Crystals of space group P3m1: mean nearest-neighbour distance and transverse speed of sound

For 15 crystals of space group P3m1 I calculated the mean nearest-neighbour distance and transverse speed of sound with r2SCAN, using the unnamed code, and collected the results below.

```
crystal,mean nearest-neighbour distance (Å),transverse speed of sound (km/s)
VSiC2,1.90,5.21
ZrTa2SiC4,2.01,2.84
TiNb2GeC4,2.04,3.32
Hf2NbC2N,2.25,4.08
Zr2TaC2N,2.26,4.42
TiAl2W3C2,2.27,3.34
ZrHf2C2N,2.29,4.23
Al3SbAs2,2.49,3.19
TaNbMoP3,2.50,4.00
Mg3TeS2,2.50,2.53
GaIn2As2P,2.51,2.57
Cd2HgS3,2.55,1.70
In3AsP2,2.57,2.55
Mg3Te2Se,2.68,2.02
TiCuAg,2.69,1.81
```

Of all the crystals here, Cd2HgS3 has the lowest transverse speed of sound, 1.70 km/s, and VSiC2 the highest, 5.21 km/s. As a rule, though with exceptions, the mean nearest-neighbour distance is smaller where the transverse speed of sound is higher. ZrHf2C2N and ZrTa2SiC4 go against this. ZrHf2C2N has the higher transverse speed of sound of the two (4.23 km/s against 2.84 km/s), yet its mean nearest-neighbour distance is larger: 2.29 Å against 2.01 Å. Mean transverse speed of sound: 3.92 km/s for the 7 crystals that contain carbon, 2.55 km/s for all others.